Calculated density of states near the Fermi level, mean nearest-neighbour distance and work function of films with (100) faces

The table lists the density of states near the Fermi level, mean nearest-neighbour distance and work function of 7 films with (100) faces, which we calculate with PBEsol in VASP.

| crystal | crystal structure | film | DOS within 0.2 eV of the Fermi level (states/eV per atom) | mean nearest-neighbour distance (Å) | work function (eV) |
|---|---|---|---|---|---|
| Cs2SnPbTe4(100) | – | 7 Å, Cs at the surface | 0.711 | 3.1232 | 1.56 |
| Ag2Pd(100) | C2/m | 4.2 Å | 0.496 | 2.7110 | 4.60 |
| HfSi(100) | Pnma | 13.7 Å | 0.473 | 2.5454 | 2.80 |
| Al2Ni(100) | – | 8 Å, Al at the surface | 0.320 | 2.4863 | 4.62 |
| Fe3Ni2Pt(100) | Cmmm | 7.2 Å | 1.033 | 2.4464 | 4.83 |
| Ni2Cu3(100) | C2/m | 10.8 Å | 1.115 | 2.4270 | 4.93 |
| NiCu(100) | C2/m | 6.2 Å | 1.075 | 2.3950 | 4.63 |

Of all crystals listed, Ni2Cu3(100) shows the largest work function, at 4.93 eV, while Cs2SnPbTe4(100) shows the smallest, at 1.56 eV. A larger work function largely goes together with a smaller mean nearest-neighbour distance, though not for every pair of crystals. The tendency does not hold for Ag2Pd(100) and HfSi(100). With a work function of 4.60 eV, Ag2Pd(100) exceeds HfSi(100) (2.80 eV) in this respect, but its mean nearest-neighbour distance of 2.7110 Å is larger than that of HfSi(100), which is 2.5454 Å. Crystals that contain nickel, 4 in number, reach a mean work function of 4.75 eV, while the others reach 2.99 eV.